The table lists change in volume per atom and density of states near the Fermi level for 16 point defects in crystals that contain molybdenum, calculated with PBEsol in VASP.

```json
[
  {"crystal": "WMoN2", "crystal structure": "P6_3/mmc", "defect": "25% O", "change in volume (%)": 13.92, "DOS within 0.4 eV of the Fermi level (states/eV per atom)": 0.46},
  {"crystal": "MoSiC2", "crystal structure": "P3m1", "defect": "16.7% P", "change in volume (%)": 7.20, "DOS within 0.4 eV of the Fermi level (states/eV per atom)": 0.51},
  {"crystal": "MoB2", "crystal structure": "P6/mmm", "defect": "Al-doped, cell of 24 atoms", "change in volume (%)": 5.06, "DOS within 0.4 eV of the Fermi level (states/eV per atom)": 0.48},
  {"crystal": "WMo", "crystal structure": "Pmmm", "defect": "25% Zr", "change in volume (%)": 3.37, "DOS within 0.4 eV of the Fermi level (states/eV per atom)": 0.52},
  {"crystal": "MoN", "crystal structure": "P6_3/mmc", "defect": "6.25% Cl", "change in volume (%)": 2.94, "DOS within 0.4 eV of the Fermi level (states/eV per atom)": 0.47},
  {"crystal": "W3MoSi8", "crystal structure": "Cmmm", "defect": "12.5% Ge", "change in volume (%)": 1.43, "DOS within 0.4 eV of the Fermi level (states/eV per atom)": 0.15},
  {"crystal": "W3MoSi7Ge", "crystal structure": "Pm", "defect": "14.3% Al", "change in volume (%)": 1.37, "DOS within 0.4 eV of the Fermi level (states/eV per atom)": 0.25},
  {"crystal": "Mo", "crystal structure": "bcc", "defect": "Pb-doped, cell of 32 atoms", "change in volume (%)": 1.33, "DOS within 0.4 eV of the Fermi level (states/eV per atom)": 0.62},
  {"crystal": "NiMoSi", "crystal structure": "half-Heusler", "defect": "25% Ga", "change in volume (%)": 1.00, "DOS within 0.4 eV of the Fermi level (states/eV per atom)": 1.09},
  {"crystal": "WMoN", "crystal structure": "I4_1md", "defect": "10% B", "change in volume (%)": 0.64, "DOS within 0.4 eV of the Fermi level (states/eV per atom)": 0.56},
  {"crystal": "Cr2Mo2CN3", "crystal structure": "P3m1", "defect": "12.5% V", "change in volume (%)": 0.48, "DOS within 0.4 eV of the Fermi level (states/eV per atom)": 0.44},
  {"crystal": "TiMoN2", "crystal structure": "P-6m2", "defect": "W-doped, cell of 36 atoms", "change in volume (%)": 0.42, "DOS within 0.4 eV of the Fermi level (states/eV per atom)": 0.47},
  {"crystal": "PtMo3", "crystal structure": "Pm-3n", "defect": "12.5% Au", "change in volume (%)": 0.27, "DOS within 0.4 eV of the Fermi level (states/eV per atom)": 0.93},
  {"crystal": "NbMo2", "crystal structure": "P-3m1", "defect": "11.1% Ta", "change in volume (%)": 0.18, "DOS within 0.4 eV of the Fermi level (states/eV per atom)": 0.56},
  {"crystal": "WMoSi2Ge2", "crystal structure": "P4mm", "defect": "Re-doped, cell of 24 atoms", "change in volume (%)": -0.35, "DOS within 0.4 eV of the Fermi level (states/eV per atom)": 0.19},
  {"crystal": "MoAs", "crystal structure": "P6_3/mmc", "defect": "25% P", "change in volume (%)": -2.84, "DOS within 0.4 eV of the Fermi level (states/eV per atom)": 0.48}
]
```

The density of states near the Fermi level ranges from 0.15 states/eV per atom for W3MoSi8 with 12.5% Ge to 1.09 states/eV per atom for NiMoSi with 25% Ga. No consistent trend links change in volume per atom and density of states near the Fermi level in these data. Crystals that contain tungsten (6 in the table) average 0.36 states/eV per atom in density of states near the Fermi level, while the others average 0.60 states/eV per atom.